We report here the band gap, effective hole mass and effective electron mass of 9 crystals that contain sulfur, as calculated at the LDA (VWN) level in FLEUR. Structural relaxation had been performed separately, using rev-vdW-DF2, before the properties were calculated. The column for mean atomic mass requires no calculation, since it is fixed by the formula of each crystal.

| crystal | band gap (eV) | hole mass (mₑ) | mean atomic mass (u) | electron mass (mₑ) |
|---|---|---|---|---|
| Ge4SeS3 (Pm) | 0.9 | 0.46 | 58 | 0.26 |
| Sn4SeS3 (Pm) | 0.6 | 0.34 | 81 | 0.20 |
| Pb2SeS (Amm2) | 0.6 | 0.21 | 131 | 0.13 |
| GeBiSb3S7 (P3m1) | 0.3 | 0.37 | 73 | 0.22 |
| MoS2 (P6_3/mmc) | 0.8 | 0.77 | 53 | 0.60 |
| Ge3PbTe3S (Pm) | 0.3 | 0.85 | 105 | 0.46 |
| Ge2SeS (P2_1/c) | 0.8 | 0.59 | 64 | 0.25 |
| Sc2Ge2S5 (P-3m1) | 0.9 | 0.60 | 44 | 0.35 |
| ZrSnS4 (P-3m1) | 0.7 | 0.72 | 56 | 0.47 |

The largest effective hole mass in the table is that of Ge3PbTe3S (0.85 mₑ), and the smallest is that of Pb2SeS (0.21 mₑ). Broadly speaking, the effective hole mass follows the effective electron mass: where one is larger, the other is usually larger. This tendency is not without exceptions. Ge4SeS3 has a larger effective electron mass than Ge2SeS (0.26 mₑ against 0.25 mₑ), yet its effective hole mass is smaller (0.46 mₑ against 0.59 mₑ). The 4 crystals that contain selenium have a mean effective hole mass of 0.40 mₑ, compared with 0.66 mₑ for the remainder.